### Table of distance to the site's neighbours, maximum gap near the Fermi level and change in volume per atom for point defects in crystals that contain germanium

What follows is a table of distance to the site's neighbours, maximum gap near the Fermi level and change in volume per atom for 12 point defects in crystals that contain germanium, computed with GPAW 26.7.0 at the PBEsol level.

```
crystal    crystal structure                                                             defect  mean distance to neighbours (Å)  max. gap near the Fermi level (eV)  change in volume (%)
SiGe2                   F222  Sb-doped, −1% biaxial strain in the (110) plane, cell of 30 atoms                           2.6254                                 0.2                   1.6
Si2Ge                     Pm                                         Sb-doped, cell of 24 atoms                           2.5881                                 0.3                   1.9
SiGe                    Pmma                                         Sb-doped, cell of 32 atoms                           2.6064                                 0.3                   1.5
Si5Ge                   P2/m                                                               5% B                           2.0582                                 0.3                  -4.0
Si3Ge2                  C2/m                                         In-doped, cell of 30 atoms                           2.5420                                 0.3                   1.3
Si3Ge5                    Cm                                         Sb-doped, cell of 32 atoms                           2.6354                                 0.4                   1.8
Ge3Sn3N8                R-3m                                         Al-doped, cell of 28 atoms                           2.0422                                 0.8                  -2.5
SiGe5N8                   Pm                                         Ce-doped, cell of 28 atoms                           2.1433                                 1.3                   4.5
Ge3N4                  Fd-3m                                         Zr-doped, cell of 28 atoms                           2.1313                                 1.3                   3.1
SiGe3C4                   Cm                                                           16.7% Sb                           2.1184                                 2.0                   2.0
Si2GeSnO8               Immm                                                             25% Al                           1.9048                                 2.5                   1.8
SiGeO4                  Cmmm                                         Al-doped, cell of 24 atoms                           1.8869                                 3.0                   1.9
```

The distances to the site's neighbours and maximum gaps near the Fermi level in the table broadly move in opposite directions, so that a crystal with a larger distance to the site's neighbours usually has a smaller maximum gap near the Fermi level. One departure from this trend is Ce-doped SiGe5N8: its distance to the site's neighbours of 2.1433 Å is larger than that of Si5Ge with 5% B (2.0582 Å), yet its maximum gap near the Fermi level, 1.3 eV, is larger than the 0.3 eV of Si5Ge with 5% B. The crystals Sb-doped Si3Ge5 and Sb-doped Si2Ge likewise depart from the tendency. Although Sb-doped Si3Ge5 has the larger distance to the site's neighbours of the two, 2.6354 Å against 2.5881 Å for Sb-doped Si2Ge, it shows the larger maximum gap near the Fermi level, 0.4 eV against 0.3 eV. Among the crystals listed, the largest distance to the site's neighbours belongs to Sb-doped Si3Ge5 (2.6354 Å) and the smallest distance to the site's neighbours to Al-doped SiGeO4 (1.8869 Å).